Maximum zone-centre phonon frequency without LO shift, minimum optical phonon frequency and mean nearest-neighbour distance computed for crystals of space group P4/mmm

The table lists maximum zone-centre phonon frequency without LO shift, minimum optical phonon frequency and mean nearest-neighbour distance for 11 crystals of space group P4/mmm, calculated with PBE in Quantum ESPRESSO.

```json
[
  {"crystal": "ScV4N5", "max. phonon at Γ, no LO shift (cm⁻¹)": 745, "min. optical phonon at Γ (cm⁻¹)": -61.03, "mean nearest-neighbour distance (Å)": 1.85},
  {"crystal": "LiGaO2", "max. phonon at Γ, no LO shift (cm⁻¹)": 652, "min. optical phonon at Γ (cm⁻¹)": 76.00, "mean nearest-neighbour distance (Å)": 1.92},
  {"crystal": "V2CN", "max. phonon at Γ, no LO shift (cm⁻¹)": 592, "min. optical phonon at Γ (cm⁻¹)": 201.44, "mean nearest-neighbour distance (Å)": 2.07},
  {"crystal": "Mg2ZnCdO4", "max. phonon at Γ, no LO shift (cm⁻¹)": 535, "min. optical phonon at Γ (cm⁻¹)": 105.37, "mean nearest-neighbour distance (Å)": 2.23},
  {"crystal": "HfPbSO2", "max. phonon at Γ, no LO shift (cm⁻¹)": 454, "min. optical phonon at Γ (cm⁻¹)": -142.57, "mean nearest-neighbour distance (Å)": 2.34},
  {"crystal": "CdPbF4", "max. phonon at Γ, no LO shift (cm⁻¹)": 352, "min. optical phonon at Γ (cm⁻¹)": 74.29, "mean nearest-neighbour distance (Å)": 2.44},
  {"crystal": "NiCu2Ru", "max. phonon at Γ, no LO shift (cm⁻¹)": 250, "min. optical phonon at Γ (cm⁻¹)": 152.48, "mean nearest-neighbour distance (Å)": 2.54},
  {"crystal": "IrRuSi2", "max. phonon at Γ, no LO shift (cm⁻¹)": 403, "min. optical phonon at Γ (cm⁻¹)": 91.92, "mean nearest-neighbour distance (Å)": 2.57},
  {"crystal": "NiCu2Ag", "max. phonon at Γ, no LO shift (cm⁻¹)": 231, "min. optical phonon at Γ (cm⁻¹)": 121.21, "mean nearest-neighbour distance (Å)": 2.63},
  {"crystal": "CsPbIF2", "max. phonon at Γ, no LO shift (cm⁻¹)": 109, "min. optical phonon at Γ (cm⁻¹)": -144.04, "mean nearest-neighbour distance (Å)": 2.89},
  {"crystal": "BaCa2PbSe", "max. phonon at Γ, no LO shift (cm⁻¹)": 271, "min. optical phonon at Γ (cm⁻¹)": -68.91, "mean nearest-neighbour distance (Å)": 3.08}
]
```

Of all entries, BaCa2PbSe has the largest mean nearest-neighbour distance, 3.08 Å, and ScV4N5 the smallest, 1.85 Å. A larger mean nearest-neighbour distance is mostly accompanied by a lower maximum zone-centre phonon frequency without LO shift. BaCa2PbSe and NiCu2Ag deviate from this tendency. BaCa2PbSe has the larger mean nearest-neighbour distance of the two (3.08 Å against 2.63 Å), yet its maximum zone-centre phonon frequency without LO shift is higher than that of NiCu2Ag (271 cm⁻¹ against 231 cm⁻¹). A negative value in this table is to be read as an imaginary frequency. Where one occurs, the structure is not stable in the form considered.